### Computed density of states near the Fermi level, Fermi velocity, volume per atom and density for crystals that contain hafnium

The following table contains calculated density of states near the Fermi level, Fermi velocity, volume per atom and density for 11 crystals that contain hafnium. The calculations were done with rSCAN in VASP 6.6.1.

```
crystal  structure  DOS within 0.2 eV of the Fermi level (states/eV per atom)  mean Fermi velocity (×10⁵ m/s)  volume per atom (Å³)  density (g/cm³)
HfN      rock salt                                                        0.3                           11.22                 11.44            13.97
HfRu     CsCl type                                                        0.2                            7.73                 16.73            13.87
HfPt     CsCl type                                                        0.7                            6.52                 18.10            17.14
HfB           Cmcm                                                        0.4                            5.06                 12.83            12.25
HfTaN2       P-6m2                                                        0.3                            4.99                 10.99            14.64
HfAg        P4/nmm                                                        0.5                            4.65                 19.19            12.39
HfTiN2       P-6m2                                                        0.3                            4.11                 10.52            10.04
HfMoCN        P3m1                                                        0.4                            3.58                 11.10            11.24
HfVN2        P-6m2                                                        0.4                            3.27                 10.03            10.66
HfRuN2       P-6m2                                                        0.6                            2.86                 10.85            11.76
HfMoN2       P-6m2                                                        0.6                            2.69                 10.70            11.73
```

Of the crystals in the table, HfAg has the largest volume per atom (19.19 Å³) and HfVN2 the smallest (10.03 Å³). As a rule, though with some exceptions, I find a higher density for crystals whose volume per atom is larger. The tendency does not hold for HfB and HfTaN2. The volume per atom of HfB is larger (12.83 Å³, against 10.99 Å³ for HfTaN2). Its density is lower (12.25 g/cm³, against 14.64 g/cm³). I also find the tendency broken for HfAg and HfN. Here HfAg has a volume per atom of 19.19 Å³ and HfN one of 11.44 Å³, so the volume per atom of HfAg is larger, but the density of HfAg is lower, at 12.39 g/cm³ against 13.97 g/cm³. The density of a crystal is its mean atomic mass divided by its volume per atom. For masses in u and volumes in Å³, the factor 1.6605 converts the quotient to g/cm³. The mean volume per atom is 10.80 Å³ among the 7 crystals that contain nitrogen and 16.71 Å³ among the others. A similar volume per atom does not imply a similar density, as HfTaN2 and HfMoCN show: their volumes per atom are 10.99 Å³ and 11.10 Å³, their densities 14.64 g/cm³ and 11.24 g/cm³.